The following table gathers calculated work function and density of states near the Fermi level for 12 films that contain germanium. The calculations were performed in GPAW at the WC level. All structures had been relaxed beforehand at the PBE level.

\begin{tabular}{lrrrr}
\hline
crystal & crystal structure & film & work function (eV) & DOS within 0.2 eV of the Fermi level (states/eV per atom) \\
\hline
GePb(110) & zinc blende & 6.8 Å & 4.573 & 0.43 \\
NiIrSiGe(100) & Pmn2\_1 & 7.1 Å & 4.803 & 0.54 \\
CoNiSiGe(100) & P2\_1 & 13.7 Å & 4.662 & 0.55 \\
MoSiGe(110) & I4mm & 9.3 Å & 4.327 & 0.59 \\
Rh3SiGe2(100) & – & 9 Å, Si at the surface & 4.924 & 0.61 \\
CoCuSiGe(010) & Pmn2\_1 & 11.3 Å & 4.760 & 0.62 \\
RhGe(100) & – & 9 Å, Ge at the surface & 4.706 & 0.67 \\
TiGe2(100) & Fddd & 3.8 Å & 4.147 & 0.70 \\
NbMnGe4(100) & – & 8 Å, Ge at the surface & 4.526 & 0.71 \\
Ti5Al3Ge2(110) & – & 10 Å, Ge at the surface & 3.713 & 0.81 \\
NbMnGe2Pb2(100) & – & 8 Å, Pb at the surface & 4.309 & 0.84 \\
TiNbSiGe(010) & Cm & 3.6 Å & 4.033 & 0.90 \\
\hline
\end{tabular}

The extremes of density of states near the Fermi level are found in TiNbSiGe(010) (0.90 states/eV per atom) and GePb(110) (0.43 states/eV per atom). There is a general tendency for the work function to be smaller in those crystals whose density of states near the Fermi level is higher.

The tendency does not hold for Rh3SiGe2(100) and GePb(110). Although the density of states near the Fermi level of Rh3SiGe2(100) is higher (0.61 states/eV per atom as against 0.43 states/eV per atom), its work function of 4.924 eV is larger than the 4.573 eV of GePb(110). The tendency is also broken by RhGe(100) and MoSiGe(110). Of the two, RhGe(100) has the higher density of states near the Fermi level, 0.67 states/eV per atom as against 0.59 states/eV per atom, while its work function (4.706 eV) is nonetheless larger than that of MoSiGe(110) (4.327 eV).